# Transverse speed of sound, heat capacity at 300 K and linear thermal expansion coefficient at 300 K across crystals of space group Pm-3m

For 16 crystals of space group Pm-3m, I ran PBEsol calculations in Quantum ESPRESSO 7.5 and collected the transverse speed of sound, heat capacity at 300 K and linear thermal expansion coefficient at 300 K in the table below.

| crystal | transverse speed of sound (km/s) | isobaric heat capacity at 300 K (J/(K·mol of atoms)) | linear thermal expansion at 300 K (×10⁻⁶/K) |
|---|---|---|---|
| NbO | 4.690 | 20 | 5 |
| Hf4C3N | 3.956 | 19 | 6 |
| Ti3NbC4 | 5.927 | 18 | 6 |
| Hf3NbC4 | 4.138 | 19 | 6 |
| ScHf3N4 | 3.945 | 20 | 6 |
| Ti4C3N | 6.354 | 17 | 6 |
| Zr3NbC4 | 5.157 | 19 | 6 |
| Zr3TiN4 | 4.907 | 20 | 7 |
| Sc3HfN4 | 5.171 | 19 | 7 |
| Y4SeS3 | 2.888 | 24 | 12 |
| Y4Se3S | 2.542 | 25 | 13 |
| SrCa3Se4 | 2.835 | 24 | 15 |
| Ca3MgS4 | 4.038 | 24 | 19 |
| Ba3PbF8 | 2.099 | 24 | 22 |
| HgPb3F8 | 1.619 | 25 | 27 |
| Cs3RbI4 | 1.099 | 26 | 42 |

- Cs3RbI4 has the largest linear thermal expansion coefficient at 300 K in the table at 42 ×10⁻⁶/K, and NbO the smallest linear thermal expansion coefficient at 300 K at 5 ×10⁻⁶/K.
- There is a tendency for the heat capacity at 300 K to be higher where the linear thermal expansion coefficient at 300 K is larger.
- The trend breaks for Hf4C3N and NbO. Although Hf4C3N has the larger linear thermal expansion coefficient at 300 K of the two (6 ×10⁻⁶/K and 5 ×10⁻⁶/K), its heat capacity at 300 K is lower, at 19 J/(K·mol of atoms) against 20 J/(K·mol of atoms).
- The 5 crystals that contain carbon have a mean linear thermal expansion coefficient at 300 K of 6 ×10⁻⁶/K, against 16 ×10⁻⁶/K for the rest.